# Computed values of band gap, birefringence and electronic permittivity for crystals of two elements

This table records the band gap, birefringence and electronic permittivity calculated for 9 crystals of two elements. Quantum ESPRESSO was used with LDA throughout. The geometries used here came from an earlier relaxation with r2SCAN. The mean atomic mass was taken from the formula and was not calculated.

```
crystal    structure  band gap (eV)  birefringence, extraordinary less ordinary index  electronic relative permittivity  mean atomic mass (u)
LiO         P6_3/mmc          2.111                                            0.3278                               3.2                 11.47
GaN         wurtzite          1.952                                            0.0387                               5.8                 41.87
MgO         wurtzite          3.470                                            0.0295                               3.0                 20.15
Ge3N4          I-43d          1.934                                            0.0000                               5.7                 39.13
SiC      zinc blende          1.317                                            0.0000                               7.0                 20.05
AlN      zinc blende          3.219                                            0.0000                               4.6                 20.49
ZnO2            Pa-3          2.194                                            0.0000                               4.2                 32.46
LiCl       rock salt          6.112                                            0.0000                               3.1                 21.20
TiO2        I4_1/amd          2.045                                           -0.1093                               6.7                 26.62
```

Of the crystals in the table, SiC had the highest electronic permittivity, at 7.0, and MgO the lowest, at 3.0. In most cases, a higher electronic permittivity went with a smaller band gap. AlN and LiO went against this. With an electronic permittivity of 4.6, AlN exceeded LiO, at 3.2, yet the band gap of AlN was 3.219 eV and thus larger than the 2.111 eV of LiO.